## Calculated minimum direct gap, mean nearest-neighbour distance, surface energy and electron affinity of films with (001) faces that contain selenium

The table lists the minimum direct gap, mean nearest-neighbour distance, surface energy and electron affinity of 8 films with (001) faces that contain selenium, calculated with r2SCAN in the unnamed plane-wave code.

```
crystal         crystal structure    film  minimum direct gap (eV)  mean nearest-neighbour distance (Å)  surface energy (J/m²)  electron affinity (eV)
PbSeO3(001)                P2_1/m  19.2 Å                     3.74                                1.861                  0.177                     2.1
Sr5TeSe4(001)                I4/m   6.3 Å                     2.87                                3.099                  0.369                     1.9
ZrSeO(001)                  P2_13  11.6 Å                     1.97                                2.227                  1.269                     2.9
PbSe(001)               rock salt   6.2 Å                     1.70                                2.792                  0.165                     2.9
HfSe2(001)                 P2_1/c  13.2 Å                     1.36                                2.593                  0.664                     4.3
Ag2SeO4(001)                 Fddd   9.4 Å                     1.25                                1.863                  0.377                     5.3
TaInSe2S2(001)             P2_1/c   6.3 Å                     1.20                                2.413                  0.231                     5.0
Pb2TeSe(001)                 C2/m  14.5 Å                     0.83                                2.994                  0.317                     3.4
```

The minimum direct gap ranges from 0.83 eV for Pb2TeSe(001) to 3.74 eV for PbSeO3(001). A larger minimum direct gap is mostly accompanied by a smaller electron affinity in this table. Ag2SeO4(001) and Pb2TeSe(001) do not follow this trend. Ag2SeO4(001) has the larger minimum direct gap (1.25 eV against 0.83 eV), but its electron affinity is larger (5.3 eV against 3.4 eV).